# Calculated volume per atom, lattice parameter b and density of states near the Fermi level of crystals of space group Pmma that contain nitrogen

This table holds 11 crystals of space group Pmma that contain nitrogen. Each row gives the volume per atom, lattice parameter b and density of states near the Fermi level, calculated with r2SCAN in VASP 6.6.1.

```
crystal  volume per atom (Å³)  b (Å)  DOS within 0.2 eV of the Fermi level (states/eV per atom)
TaNbN2                   10.6   2.96                                                        0.2
NbWCN                    10.5   2.96                                                        0.2
ZrHfN2                   11.8   3.16                                                        0.3
ZrWN2                    11.1   2.97                                                        0.3
AlMoN2                    9.4   2.80                                                        0.4
ZrTaN2                   11.3   3.06                                                        0.4
WMoN2                    10.1   2.85                                                        0.4
NbMoN2                   10.4   2.91                                                        0.4
TaMoN2                   10.4   2.94                                                        0.4
VWN2                      9.4   2.80                                                        0.5
VMoN2                     9.3   2.81                                                        0.5
```

Follow one element down its group: VMoN2 2.81 Å, NbMoN2 2.91 Å, TaMoN2 2.94 Å. The lattice parameter b rises at each step. The table shows a trend. The volume per atom is usually larger in crystals whose lattice parameter b is larger.

An exception is VMoN2 against AlMoN2: VMoN2 has the larger lattice parameter b of the two (2.81 Å against 2.80 Å), yet its volume per atom of 9.3 Å³ is smaller than that of AlMoN2 (9.4 Å³). The mean lattice parameter b is 3.06 Å for the 3 crystals that contain zirconium and 2.88 Å for all others.